The table below lists the mean nearest-neighbour distance and density of 10 crystals that contain oxygen, calculated with AM05 in Quantum ESPRESSO. The mean atomic mass is derived from the formula alone and is included for reference.

```json
[
  {"crystal": "KLaZr2O6 (Fm-3m)", "mean atomic mass (u)": 46, "mean nearest-neighbour distance (Å)": 2.2374, "density (g/cm³)": 5.4},
  {"crystal": "SrTiO3 (cubic perovskite)", "mean atomic mass (u)": 37, "mean nearest-neighbour distance (Å)": 2.1118, "density (g/cm³)": 5.1},
  {"crystal": "CaSnO3 (cubic perovskite)", "mean atomic mass (u)": 41, "mean nearest-neighbour distance (Å)": 2.1817, "density (g/cm³)": 5.2},
  {"crystal": "AlGaIn2O6 (P-6m2)", "mean atomic mass (u)": 42, "mean nearest-neighbour distance (Å)": 1.9671, "density (g/cm³)": 6.2},
  {"crystal": "InGaZnO4 (R3m)", "mean atomic mass (u)": 45, "mean nearest-neighbour distance (Å)": 1.9860, "density (g/cm³)": 6.4},
  {"crystal": "Ba2MnWO6 (Fm-3m)", "mean atomic mass (u)": 61, "mean nearest-neighbour distance (Å)": 2.1441, "density (g/cm³)": 7.4},
  {"crystal": "Lu2O3 (R-3c)", "mean atomic mass (u)": 80, "mean nearest-neighbour distance (Å)": 2.1462, "density (g/cm³)": 10.2},
  {"crystal": "KBiO3 (R-3c)", "mean atomic mass (u)": 59, "mean nearest-neighbour distance (Å)": 2.2358, "density (g/cm³)": 6.6},
  {"crystal": "HfO2 (fluorite)", "mean atomic mass (u)": 70, "mean nearest-neighbour distance (Å)": 2.1801, "density (g/cm³)": 11.0},
  {"crystal": "SiO2 (P3_121)", "mean atomic mass (u)": 20, "mean nearest-neighbour distance (Å)": 1.6209, "density (g/cm³)": 2.5}
]
```

HfO2 tops the table for density with 11.0 g/cm³, while SiO2 comes last with 2.5 g/cm³. As a rule, though not in every case, the mean atomic mass is higher where the density is higher. For AlGaIn2O6 and KLaZr2O6 the pattern is reversed: AlGaIn2O6 has the higher density (6.2 g/cm³ vs 5.4 g/cm³) but the lower mean atomic mass (42 u vs 46 u). The heavier atoms of KLaZr2O6 are outweighed by the space they occupy: the volume per atom is 14.11 Å³ for KLaZr2O6 and 11.27 Å³ for AlGaIn2O6. This is why KLaZr2O6 is less dense than AlGaIn2O6.